The values in the table are the mean nearest-neighbour distance, minimum direct gap and minimum optical phonon frequency of 10 crystals that contain oxygen, each calculated with SG4 in VASP 6.6.1.

```
crystal,structure,mean nearest-neighbour distance (Å),minimum direct gap (eV),min. optical phonon at Γ (cm⁻¹)
ZrSiO4,I4_1/amd,1.71,5.0,128.59
LaLuO3,Pnma,2.23,4.2,69.60
LaAlO3,R-3c,2.01,3.9,22.58
SrSiO3,cubic perovskite,1.98,3.6,246.30
GeO2,P3_121,1.75,3.5,117.53
BaZrO3,cubic perovskite,2.26,3.4,89.02
TiZnO3,R-3,1.90,3.1,138.11
AlAgO2,R-3m,1.96,2.8,96.12
Ba2MgO3,P-3m1,2.50,2.3,43.18
Ba2Cu2O3,C2/m,1.99,2.0,50.74
```

Crystals with a higher minimum optical phonon frequency mostly had a smaller mean nearest-neighbour distance. A counterexample came from SrSiO3 and GeO2: with 246.30 cm⁻¹ the minimum optical phonon frequency of SrSiO3 was higher than the 117.53 cm⁻¹ of GeO2, but its mean nearest-neighbour distance of 1.98 Å was larger than 1.75 Å.